I ran PBE calculations in Quantum ESPRESSO 7.5 for 10 crystals that contain zinc, and the table collects the resulting formation energy and density of states near the Fermi level. Unlike the other values, the mean atomic mass comes straight from the chemical formula.

| crystal | structure | formation energy (eV/atom) | DOS within 0.2 eV of the Fermi level (states/eV per atom) | mean atomic mass (u) |
|---|---|---|---|---|
| ZnPbH4 | P4/mmm | 0.520 | 0.155 | 46.10 |
| ZrZn3 | Fm-3m | −0.148 | 0.330 | 71.84 |
| MgZnCu2O4 | Pmmm | −1.201 | 0.369 | 35.10 |
| TaZnN2 | P-6m2 | −0.402 | 0.454 | 68.59 |
| Ta2ZnSi | Pmmm | −0.074 | 0.458 | 113.84 |
| Ta2ZnGe | Pmmm | 0.028 | 0.479 | 124.98 |
| MnZn2Cu | P4/mmm | −0.021 | 0.498 | 62.31 |
| Ta2ZnSn | Pmmm | 0.162 | 0.525 | 136.50 |
| ZnIr3N | Pm-3m | 0.489 | 0.772 | 131.21 |
| Hf4ZnSi | I422 | −0.413 | 1.028 | 134.57 |

Crystals with a higher density of states near the Fermi level mostly turn out to have a higher mean atomic mass as well. The rule does not hold for MnZn2Cu compared with ZrZn3. Its density of states near the Fermi level is higher (0.498 states/eV per atom versus 0.330 states/eV per atom), but its mean atomic mass is lower (62.31 u versus 71.84 u).

The densities of states near the Fermi level range from 0.155 states/eV per atom for ZnPbH4 up to 1.028 states/eV per atom for Hf4ZnSi. I find TaZnN2 and Ta2ZnSi close in density of states near the Fermi level (0.454 states/eV per atom and 0.458 states/eV per atom) but well apart in mean atomic mass (68.59 u and 113.84 u).